The following minimum direct gaps of 9 crystals of space group Imm2 come from calculations I ran in GPAW 26.7.0 with rSCAN. The crystal structures were relaxed beforehand with r2SCAN. The mean atomic mass column comes from the formula alone, not from the calculations.

```
crystal      minimum direct gap (eV)  mean atomic mass (u)
CsRbPdIBr5                      0.52                 94.58
CsRbPdBr5Cl                     0.81                 84.42
CsRbPdBr5F                      1.02                 82.59
AlIn2AsP2                       1.47                 65.58
In2BAsP2                        0.89                 62.89
Ga3AsPN                         0.23                 54.85
Al2GaAsP2                       1.98                 43.43
Al5As3P2                        1.67                 42.16
YScGaN3                         2.03                 40.93
```

- Crystals with a larger minimum direct gap mostly have a lower mean atomic mass.
- CsRbPdBr5F and Ga3AsPN go against this: CsRbPdBr5F has the larger minimum direct gap of the two (1.02 eV against 0.23 eV), yet its mean atomic mass is higher (82.59 u against 54.85 u).
- Taking only the 3 crystals that contain aluminium, the mean minimum direct gap is 1.71 eV, compared with 0.92 eV for all other entries.